In this exercise we examine 15 crystals of space group Cmmm that contain germanium. The table reports their shear modulus, transverse speed of sound and density, each calculated with PBEsol as implemented in the unnamed plane-wave code.

\begin{tabular}{lrrr}
\hline
crystal & shear modulus (GPa) & transverse speed of sound (km/s) & density (g/cm³) \\
\hline
Mo2SiGe & 58.46 & 2.658 & 8.277 \\
VMoGe4 & 128.57 & 3.935 & 8.304 \\
Hf2SiGeO8 & 124.00 & 4.019 & 7.677 \\
Ta2SiGe & 82.41 & 2.613 & 12.069 \\
Mn3Cd2Re3Ge4 & 75.97 & 2.731 & 10.187 \\
MnCd2Re5Ge4 & 86.30 & 2.691 & 11.913 \\
Pd2Ru3Si3Ge2 & 62.03 & 2.589 & 9.254 \\
TaWSi2Ge2 & 160.30 & 3.865 & 10.734 \\
GeSnO4 & 105.41 & 4.013 & 6.557 \\
SiGeSn2O8 & 116.60 & 4.325 & 6.238 \\
ZrGeO4 & 107.56 & 4.354 & 5.670 \\
HfGeO4 & 114.16 & 3.792 & 7.937 \\
ZrGe3O8 & 114.44 & 4.409 & 5.888 \\
Zr3GeO8 & 100.81 & 4.271 & 5.525 \\
WMoSi2Ge2 & 173.27 & 4.282 & 9.447 \\
\hline
\end{tabular}

A general tendency may be observed here: the higher the density, the lower, as a rule, the transverse speed of sound. Consider, as a counterexample, TaWSi2Ge2 and Mo2SiGe. The density is 10.734 g/cm³ for TaWSi2Ge2 and 8.277 g/cm³ for Mo2SiGe, whereas the transverse speed of sound is 3.865 km/s and 2.658 km/s, so the transverse speed of sound of TaWSi2Ge2 is higher despite its higher density. For Mo2SiGe and VMoGe4, the densities are nearly equal (8.277 g/cm³, 8.304 g/cm³), whereas the transverse speeds of sound, 2.658 km/s and 3.935 km/s, differ markedly. Grouping the table, we obtain a mean density of 6.499 g/cm³ for the 7 crystals that contain oxygen and of 10.023 g/cm³ for all others.